Calculated mean nearest-neighbour distance and Young's modulus of crystals of space group Amm2 that contain tin

Calculated values (PET-OMAD-S, UPET) of the mean nearest-neighbour distance and Young's modulus are tabulated for 8 crystals of space group Amm2 that contain tin. The column of mean atomic mass was obtained from the formula alone.

| crystal | mean nearest-neighbour distance (Å) | Young's modulus (GPa) | mean atomic mass (u) |
|---|---|---|---|
| Lu3InPt3Sn2 | 2.8145 | 117 | 162 |
| ZnSnAs2 | 2.4941 | 69 | 83 |
| Ba2TiSnO6 | 2.1204 | 209 | 54 |
| Cu5AuSn2 | 2.6284 | 87 | 94 |
| Y2GaSn2As | 2.9280 | 66 | 93 |
| Zn3AlPt3Sn | 2.5889 | 69 | 116 |
| Ca2AgSn | 3.0611 | 50 | 77 |
| Ba2GeSn5 | 3.0980 | 44 | 118 |

The Young's modulus and the mean nearest-neighbour distance tend to move in opposite directions. Against the tendency, the mean nearest-neighbour distance of Lu3InPt3Sn2 is larger than that of ZnSnAs2 (2.8145 Å against 2.4941 Å), although Lu3InPt3Sn2 has the higher Young's modulus (117 GPa against 69 GPa). The Young's modulus of Ba2TiSnO6, 209 GPa, is the highest Young's modulus in the table. At the other end stands Ba2GeSn5 with 44 GPa.